Table of band gaps for crystals of space group R3

I calculated the band gaps of 8 crystals of space group R3 with TPSS, using VASP, and collect the results in the table below. The crystal structures were relaxed beforehand with PBEsol. The mean atomic mass column requires no calculation, as it is determined by the formula of each crystal.

| crystal | band gap (eV) | mean atomic mass (u) |
|---|---|---|
| Si7Sn | 0.000 | 39 |
| AlGaIn2Se6 | 0.000 | 80 |
| Fe3RuC4 | 0.272 | 40 |
| MgHgGeSnO6 | 1.381 | 51 |
| MgCdGeSnO6 | 2.157 | 42 |
| MgZnGeSnO6 | 2.506 | 38 |
| LiNbO3 | 2.518 | 30 |
| Sc3AlO6 | 4.571 | 26 |

On the whole, the band gap falls as the mean atomic mass rises: where the mean atomic mass is higher, the band gap is mostly smaller. The trend breaks down for MgHgGeSnO6 relative to Si7Sn. Its mean atomic mass is higher, at 51 u against 39 u, but its band gap is larger, at 1.381 eV against 0.000 eV. I find a mean band gap of 2.627 eV for the 5 crystals that contain oxygen, and of 0.091 eV for the rest.